Maximum zone-centre phonon frequency without LO shift, Young's modulus and elastic constant C44 of crystals that contain lithium

For 7 crystals that contain lithium, the maximum zone-centre phonon frequency without LO shift, Young's modulus and elastic constant C44 given below were obtained from LDA calculations performed in ABINIT 10.8.3.

| crystal | structure | max. phonon at Γ, no LO shift (cm⁻¹) | Young's modulus (GPa) | C44 (GPa) |
|---|---|---|---|---|
| LiCdBi | half-Heusler | 219 | 49 | 23.4 |
| LiAgS | half-Heusler | 282 | 65 | 25.6 |
| LiBeSb | P4/nmm | 496 | 62 | 26.0 |
| NaLi2As | Heusler | 342 | 73 | 36.4 |
| LiZnAs | half-Heusler | 339 | 116 | 54.4 |
| LiZnP | half-Heusler | 386 | 142 | 65.4 |
| LiZnN | half-Heusler | 494 | 246 | 85.8 |

The lowest Young's modulus in the table is that of LiCdBi (49 GPa), and the highest Young's modulus is that of LiZnN (246 GPa). In most cases, the Young's modulus is higher where the elastic constant C44 is higher. LiBeSb and LiAgS run counter to this trend. The elastic constant C44 is 26.0 GPa for LiBeSb and 25.6 GPa for LiAgS, whereas the Young's modulus is 62 GPa and 65 GPa, so that the Young's modulus of LiBeSb is lower despite its higher elastic constant C44. For LiZnN 246 GPa, LiZnP 142 GPa, LiZnAs 116 GPa, which differ only in one element taken down a group, the Young's modulus falls steadily.